**Net spin moment per atom and band gap on the k-point mesh of crystals that contain manganese**

For 10 crystals that contain manganese, the table gives the net spin moment per atom and band gap on the k-point mesh. The calculations used r2SCAN as implemented in VASP. The structures used here had been relaxed with PBE+U. Gaps under 0.1 eV are given as zero. Unlike the other columns, the mean atomic mass comes from the formula, not from the calculations.

| crystal | mean atomic mass (u) | net moment per atom (μB) | gap on the k-point mesh (eV) |
|---|---|---|---|
| Lu2Mn2BiO7 (Cmc2_1) | 65.07 | 0.00 | 0.00 |
| K2NaMn2F7 (I4/mmm) | 28.67 | 0.00 | 2.80 |
| Mn3CdO6 (Cmmm) | 37.32 | 1.01 | 0.00 |
| Sr2MgMn2F10 (C2/m) | 33.29 | 0.00 | 3.19 |
| RbMnSbO4 (Pnma) | 46.59 | 0.00 | 1.04 |
| K2MnFeF6 (P2_1/m) | 30.30 | 0.00 | 1.31 |
| CaV4Mn3O12 (Cm) | 30.03 | 0.95 | 0.00 |
| Ca3MnRuO7 (I4mm) | 32.35 | 0.39 | 0.00 |
| Li2MnNiF7 (Imma) | 23.68 | 0.55 | 0.77 |
| MnAg8O6 (R-3) | 67.59 | 0.19 | 0.00 |

Where the band gap on the k-point mesh is larger, the net spin moment per atom is usually smaller. The tendency does not hold for Li2MnNiF7 and Lu2Mn2BiO7. Although the band gap on the k-point mesh of Li2MnNiF7 is larger (0.77 eV against 0.00 eV), its net spin moment per atom is larger (0.55 μB against 0.00 μB). Crystals that contain fluorine (4 of them) have a mean band gap on the k-point mesh of 2.02 eV, compared with 0.17 eV for the others.